The table gives mean nearest-neighbour distance, transverse speed of sound, longitudinal speed of sound and Poisson's ratio for 12 crystals of space group R3 that contain oxygen, calculated with SevenNet-l3i5 in SevenNet.

\begin{tabular}{lrrrr}
\hline
crystal & mean nearest-neighbour distance (Å) & transverse speed of sound (km/s) & longitudinal speed of sound (km/s) & Poisson's ratio \\
\hline
Sc3Al4GaO12 & 1.92 & 4.80 & 8.7 & 0.2835 \\
Sc3AlO6 & 1.99 & 4.66 & 8.7 & 0.2962 \\
CaSc2TiO6 & 2.03 & 4.23 & 8.1 & 0.3112 \\
LuAl3O6 & 1.91 & 4.11 & 7.4 & 0.2749 \\
YTi3O6 & 2.05 & 3.10 & 7.0 & 0.3766 \\
CoNi3O6 & 1.90 & 2.92 & 6.5 & 0.3748 \\
HfZn2GeO6 & 1.96 & 3.36 & 6.4 & 0.3106 \\
Co3NiO6 & 1.89 & 2.88 & 6.1 & 0.3543 \\
Al2RuBiO6 & 1.95 & 3.19 & 6.0 & 0.3058 \\
La3ScO6 & 2.23 & 2.77 & 5.4 & 0.3223 \\
ZnCdGe2O6 & 1.95 & 2.57 & 5.1 & 0.3333 \\
PbSb2O6 & 2.08 & 1.64 & 3.0 & 0.2851 \\
\hline
\end{tabular}

The smallest mean nearest-neighbour distance is that of Co3NiO6, 1.89 Å. The largest is that of La3ScO6, 2.23 Å. Knowing the mean nearest-neighbour distance of a crystal in this table says little about its longitudinal speed of sound.